Consider 8 crystals of space group I4/mmm. For each of them, density and minimum optical phonon frequency were calculated with EAM, using LAMMPS, and the results are collected in the table.

| crystal | density (g/cm³) | min. optical phonon at Γ (cm⁻¹) |
|---|---|---|
| Au8Pt | 19.49 | 62.4 |
| Fe2PdPt5 | 17.84 | 65.0 |
| Au3Pd | 17.65 | 85.9 |
| AgW4 | 17.09 | 105.4 |
| TaW2Mo2 | 15.22 | 106.6 |
| WMo2 | 13.16 | 163.0 |
| AgPd3 | 11.70 | 127.5 |
| Ni2Pd | 10.01 | 133.1 |

If the rows are compared pairwise, the one with the higher density usually has the lower minimum optical phonon frequency. WMo2 runs against this trend. Its density is higher than that of AgPd3 (13.16 g/cm³ against 11.70 g/cm³), yet its minimum optical phonon frequency is higher (163.0 cm⁻¹ against 127.5 cm⁻¹). If only the 3 crystals that contain tungsten are taken, the mean minimum optical phonon frequency is 125.0 cm⁻¹. Without them it is 94.8 cm⁻¹. The minimum optical phonon frequency ranges from 62.4 cm⁻¹ for Au8Pt up to 163.0 cm⁻¹ for WMo2.